# Computed distance to the site's neighbours and change in volume per atom for a set of point defects in crystals that contain lithium

Calculated distance to the site's neighbours and change in volume per atom are given below for 13 point defects in crystals that contain lithium. All values were obtained with PET-OMat-S+D3(BJ) using UPET.

```
crystal     crystal structure                                                                 defect  mean distance to neighbours (Å)  change in volume (%)
Li2O                     Pnma                                              P-doped, cell of 48 atoms                             2.26                   7.1
CaLi6Cl8                Fm-3m                                             Pb-doped, cell of 30 atoms                             3.03                  12.5
SrLi3GaTe4              P-43m                                             Ti-doped, cell of 36 atoms                             2.61                   0.8
LiNbO3                    R3c                                              W-doped, cell of 40 atoms                             1.96                  -1.0
Li2Ti6O13                C2/m                                                                3.85% N                             2.01                   0.3
LiVF3                     R3c                                                                 25% Ti                             2.11                   0.1
Na3Li2ReO6                 C2                                             Pb-doped, cell of 36 atoms                             2.44                   4.1
NaLiTa2O6                  R3                                              W-doped, cell of 40 atoms                             1.99                   0.0
RbLi2H3                 P-3m1                                             Zn-doped, cell of 24 atoms                             2.14                   2.1
LiZnP            half-Heusler                                             Mg-doped, cell of 48 atoms                             2.48                   1.0
LiH2N                P4_2/ncm                                                                 25% Mn                             2.30                   6.9
LiGaS2                    R3m                                                               12.5% Br                             2.67                   7.0
LiAlO2                   R-3m  Si-doped, −0.75% biaxial strain in the (0001) plane, cell of 28 atoms                             1.82                   0.0
```

- The distance to the site's neighbours ranges from 1.82 Å for Si-doped LiAlO2 to 3.03 Å for Pb-doped CaLi6Cl8.
- There is a broad tendency for the change in volume per atom and the distance to the site's neighbours to rise together, with some exceptions.
- P-doped Li2O does not follow this pattern: its change in volume per atom is larger than that of Ti-doped SrLi3GaTe4 (7.1 % against 0.8 %), yet its distance to the site's neighbours is smaller (2.26 Å against 2.61 Å).
- Among the 6 crystals that contain oxygen, the distance to the site's neighbours averages 2.08 Å. Among the remaining crystals it averages 2.48 Å.